This table collects our r2SCAN results for the band gap and electron affinity of 13 films with (111) faces. We run all calculations in VASP 6.6.1. We relax the crystal structures with PBEsol before these calculations.

| crystal | crystal structure | film | band gap (eV) | electron affinity (eV) |
|---|---|---|---|---|
| C(111) | diamond | 18.5 Å, H-capped | 3.020 | 0.456 |
| Mg2Si(111) | antifluorite | 18.3 Å | 0.645 | 2.682 |
| Cs2SnI6(111) | Fm-3m | 20.0 Å | 0.448 | 5.388 |
| Si3Br(111) | – | 9 Å, H-capped, Br at the surface | 1.100 | 4.441 |
| Ca2OsH6(111) | Fm-3m | 12.4 Å | 3.129 | 0.791 |
| Si(111) | diamond | 9.4 Å, H-capped | 1.337 | 3.644 |
| SrF2(111) | – | 10 Å, F at the surface | 7.283 | 0.869 |
| CaBrCl(111) | – | 8 Å, Br at the surface | 5.514 | 2.254 |
| Si3Cl(111) | – | 9 Å, H-capped, Cl at the surface | 1.155 | 4.750 |
| Sr3H2F4(111) | – | 10 Å, H at the surface | 4.962 | 0.916 |
| CaF2(111) | fluorite | 6.2 Å | 7.530 | 0.944 |
| Cu2O(111) | Pn-3m | 9.8 Å | 0.744 | 4.115 |
| Si3F(111) | – | 9 Å, H-capped, F at the surface | 1.107 | 5.793 |

- In most cases, a larger electron affinity goes with a smaller band gap.
- The tendency does not hold for Si3Cl(111) and Mg2Si(111). Although Si3Cl(111) has the larger electron affinity of the two, 4.750 eV against 2.682 eV, its band gap of 1.155 eV is larger than the 0.645 eV of Mg2Si(111).
- A second exception involves CaF2(111) and C(111): CaF2(111) has the larger electron affinity (0.944 eV against 0.456 eV), yet its band gap is larger than that of C(111) (7.530 eV against 3.020 eV).
- The electron affinity ranges from 0.456 eV for C(111) to 5.793 eV for Si3F(111).
- The 5 crystals that contain silicon have a mean electron affinity of 4.262 eV, the others one of 1.967 eV.